Computed values of densities for crystals that contain tantalum

Using PBEsol in VASP, the densities were calculated for 12 crystals that contain tantalum, and these values make up the table below. The mean atomic mass in the table is not a result of the calculations, since it follows directly from the chemical formula.

| crystal | mean atomic mass (u) | density (g/cm³) |
|---|---|---|
| Zr2TaNbC2N2 (Pm) | 64 | 9.21 |
| LuTaSe4 (P-4m2) | 112 | 8.06 |
| Ta3Ni2Si (Fd-3m) | 115 | 13.49 |
| LiTaSe3 (R-3c) | 85 | 6.42 |
| TaAlO4 (I4_1/a) | 45 | 7.87 |
| TaVAl6 (Cmmm) | 49 | 5.42 |
| TiTaNb2Ir8 (R3m) | 163 | 17.09 |
| Ta2Nb5N7 (C2/m) | 66 | 10.42 |
| Li3TaO4 (I-43m) | 33 | 5.96 |
| Ta4W3 (R3m) | 182 | 17.54 |
| Ta2Nb4AsP5 (Imm2) | 80 | 8.45 |
| TaCrN2 (P-6) | 65 | 10.85 |

- Crystals with a higher density tend to have a higher mean atomic mass as well, although this is a general tendency and not a strict rule.
- Not all crystals fit this pattern, as the case of Zr2TaNbC2N2 and LiTaSe3 shows: the density of Zr2TaNbC2N2 is higher (9.21 g/cm³ against 6.42 g/cm³), while its mean atomic mass is lower (64 u against 85 u).
- It may seem surprising that LiTaSe3 is less dense than Zr2TaNbC2N2 even though its atoms are heavier. The explanation is that each atom of LiTaSe3 occupies 21.978 Å³, against 11.463 Å³ for Zr2TaNbC2N2, and since density is mean atomic mass over volume per atom, the extra space more than makes up for the heavier atoms.
- At 17.54 g/cm³, the density of Ta4W3 is the highest in the table, whereas TaVAl6 has the lowest density, with 5.42 g/cm³.